**The longitudinal speed of sound, volume per atom, elastic constant C44 and Debye temperature of crystals that contain aluminium**

For 13 crystals that contain aluminium, we calculated the longitudinal speed of sound, volume per atom, elastic constant C44 and Debye temperature with PBEsol, using GPAW 26.7.0, and gathered the results in the table.

```
crystal,structure,longitudinal speed of sound (km/s),volume per atom (Å³),C44 (GPa),elastic Debye temperature (K)
Al4CN2O,I-42m,10.0,10.926,144.9,834.25
AlCo2Mo,P4/mmm,7.1,11.905,182.9,598.95
CrAlMo,I4mm,6.8,13.791,90.3,510.72
AlBSbP,P3m1,6.4,19.260,41.3,464.28
Al3As2N,I-4m2,6.4,17.751,52.7,443.38
LiAlGe,half-Heusler,6.2,17.844,55.6,492.65
TaAl2Cu,P4/mmm,5.7,14.617,102.2,448.37
AlAs,Pa-3,5.6,20.982,43.8,387.64
Al2GaAs3,I-4m2,5.5,22.988,51.4,359.99
Al3Sb2As,P3m1,5.0,27.001,27.8,306.15
Hf3AlC,Pm-3m,5.0,17.398,64.8,350.44
Al3GaSb4,P-43m,4.5,28.971,37.5,274.83
AlCd2AgTe4,I-42m,3.4,31.784,21.9,176.77
```

AlCo2Mo has the highest elastic constant C44 in the table, at 182.9 GPa, and AlCd2AgTe4 the lowest, at 21.9 GPa. The volume per atom generally moves against the elastic constant C44. Crystals with a higher elastic constant C44 mostly show a smaller volume per atom, even if not all of them do. Al2GaAs3 and AlBSbP go against this trend. Al2GaAs3 has the higher elastic constant C44 (51.4 GPa against 41.3 GPa), yet its volume per atom is larger, at 22.988 Å³ against 19.260 Å³.

These calculations say nothing about whether each crystal can be made in practice. Some of them exist only on paper.